Calculations with LDA in VASP provided the change in volume per atom and distance to the site's neighbours of the 20 point defects in crystals that contain palladium listed here.

\begin{tabular}{lrrrr}
\hline
crystal & crystal structure & defect & change in volume (\%) & mean distance to neighbours (Å) \\
\hline
TiPdPt2Si4 & Pm & 25\% Sb & 8.78 & 2.75 \\
Cu7Pd & Pmmm & 14.3\% Cd & 8.03 & 2.69 \\
Cu3Pd2 & P4/mmm & 16.7\% Au & 4.57 & 2.76 \\
Pd3PtSi2Ge2 & Pm & 25\% Pb & 4.28 & 2.77 \\
NiPdSi & P-62m & Sn-doped, cell of 27 atoms & 2.77 & 2.59 \\
NiPd & R-3m & 25\% Al & 2.10 & 2.61 \\
Pd & fcc & Sb-doped, cell of 27 atoms & 1.18 & 2.74 \\
Ag2Au2PdSb & P-4m2 & 25\% Cd & 1.07 & 2.81 \\
Pd3Pt5 & P2/m & 8.33\% In & 0.89 & 2.76 \\
AuPd & R-3m & Hg-doped, cell of 32 atoms & 0.46 & 2.81 \\
CoPdO2 & R-3m & 25\% Fe & 0.42 & 1.88 \\
ZnBe4Pd & F-43m & Al-doped, cell of 24 atoms & 0.38 & 2.55 \\
LaPd2Sb2 & P4/nmm & Sr-doped, cell of 30 atoms & 0.27 & 3.54 \\
PdSb & NiAs type & Pb-doped, cell of 32 atoms & 0.25 & 2.81 \\
Co2Pd & CdI2 type & Fe-doped, cell of 27 atoms & 0.15 & 2.54 \\
In2Pd8Se & P4/mmm & 12.5\% Sn & 0.08 & 2.79 \\
PdPt & R-3m & Zn-doped, cell of 32 atoms & -0.30 & 2.71 \\
PdSe2 & Pa-3 & 12.5\% As & -0.47 & 2.49 \\
PdTeSe & P3m1 & S-doped, cell of 27 atoms & -0.67 & 2.46 \\
PdPt3Si2Ge2 & Pm & 25\% Al & -0.82 & 2.64 \\
\hline
\end{tabular}

In this table, the change in volume per atom and the distance to the site's neighbours show no clear relation.